# Results for crystals of two elements: mean nearest-neighbour distance and Debye temperature

For 7 crystals of two elements, the mean nearest-neighbour distance and Debye temperature were calculated with PET-OMAD-S in UPET 0.3.1 and are given below.

| crystal | structure | mean nearest-neighbour distance (Å) | elastic Debye temperature (K) |
|---|---|---|---|
| ScSb | rock salt | 2.901 | 289 |
| SrCa5 | C2/m | 3.880 | 197 |
| Cu5Pt3 | R-3m | 2.607 | 313 |
| Al3Pt | P-6m2 | 2.653 | 254 |
| In6Se7 | P2_1/m | 2.721 | 186 |
| InNi | CsCl type | 2.686 | 273 |
| Ba3Sr | Fm-3m | 4.180 | 103 |

In the table, Ba3Sr has the lowest Debye temperature, 103 K, and Cu5Pt3 the highest, 313 K. Where the Debye temperature is higher, the mean nearest-neighbour distance is usually smaller. The trend does not hold for ScSb compared with Al3Pt. With a Debye temperature of 289 K against 254 K, ScSb still has the larger mean nearest-neighbour distance, 2.901 Å against 2.653 Å.